# Crystals that contain oxygen: effective electron mass, band gap, formation energy and effective hole mass

For 9 crystals that contain oxygen, effective electron mass, band gap, formation energy and effective hole mass were computed with VASP at the PBE level and are collected below.

```json
[
  {"crystal": "CdSn5O6", "structure": "Cm", "electron mass (mₑ)": 0.6, "band gap (eV)": 0.50, "formation energy (eV/atom)": -1.2151, "hole mass (mₑ)": 1.4},
  {"crystal": "HfZn2GeO6", "structure": "R3", "electron mass (mₑ)": 0.3, "band gap (eV)": 2.83, "formation energy (eV/atom)": -2.0674, "hole mass (mₑ)": 3.4},
  {"crystal": "Li2Nb2PbO7", "structure": "I4/mmm", "electron mass (mₑ)": 0.4, "band gap (eV)": 1.57, "formation energy (eV/atom)": -2.3597, "hole mass (mₑ)": 1.1},
  {"crystal": "MgAlInO4", "structure": "R3m", "electron mass (mₑ)": 0.3, "band gap (eV)": 2.47, "formation energy (eV/atom)": -2.4115, "hole mass (mₑ)": 2.6},
  {"crystal": "SrLaInO4", "structure": "I4mm", "electron mass (mₑ)": 0.4, "band gap (eV)": 2.88, "formation energy (eV/atom)": -2.4971, "hole mass (mₑ)": 0.8},
  {"crystal": "KHf2BiO6", "structure": "C2/m", "electron mass (mₑ)": 1.4, "band gap (eV)": 3.06, "formation energy (eV/atom)": -2.5894, "hole mass (mₑ)": 0.7},
  {"crystal": "Zr3GeO8", "structure": "P-4m2", "electron mass (mₑ)": 0.4, "band gap (eV)": 1.00, "formation energy (eV/atom)": -2.8348, "hole mass (mₑ)": 1.4},
  {"crystal": "Sr3CaNb2O9", "structure": "P-3m1", "electron mass (mₑ)": 0.8, "band gap (eV)": 2.94, "formation energy (eV/atom)": -2.9460, "hole mass (mₑ)": 1.6},
  {"crystal": "SrCaZrHfO6", "structure": "I-4", "electron mass (mₑ)": 0.9, "band gap (eV)": 3.95, "formation energy (eV/atom)": -3.3341, "hole mass (mₑ)": 1.1}
]
```

A larger band gap mostly goes with a lower formation energy, though not in every case. This does not hold for HfZn2GeO6 and Zr3GeO8: HfZn2GeO6 has the larger band gap (2.83 eV against 1.00 eV), but its formation energy is higher (-2.0674 eV/atom against -2.8348 eV/atom). With 3.95 eV, the band gap of SrCaZrHfO6 is the largest in the set. At the other end, CdSn5O6 has 0.50 eV. Crystals that contain hafnium (3 in total) have a mean band gap of 3.28 eV, against 1.89 eV for the others.